For 7 crystals of three elements, the table reports the densities, computed at the PBEsol level in VASP. The mean atomic mass is determined by the formula and is therefore independent of the method used.

```
crystal,mean atomic mass (u),density (g/cm³)
PdPtSi2 (Pm),89.42,10.1
Ti3Nb2Ru5 (P2/m),83.48,9.5
LaMnO3 (cubic perovskite),48.37,7.1
HfMoO5 (C2),50.63,6.9
HfTi7N4 (Imm2),47.47,6.3
Ga5In3P8 (Pm),58.80,4.4
Na6BiP (P-3m1),47.24,2.9
```

PdPtSi2 shows the highest density in the set, 10.1 g/cm³, while Na6BiP shows the lowest, 2.9 g/cm³. The mean atomic mass and the density broadly increase together: where the mean atomic mass is higher, the density is usually higher. The tendency does not hold for Ga5In3P8 and LaMnO3. Although the mean atomic mass of Ga5In3P8 is higher (58.80 u compared with 48.37 u), its density, 4.4 g/cm³, is lower than that of LaMnO3, 7.1 g/cm³. The atoms of Ga5In3P8 take up more room than those of LaMnO3 (21.95 Å³ against 11.31 Å³ per atom). This is the reason Ga5In3P8 is the less dense of the two, even though its atoms are heavier.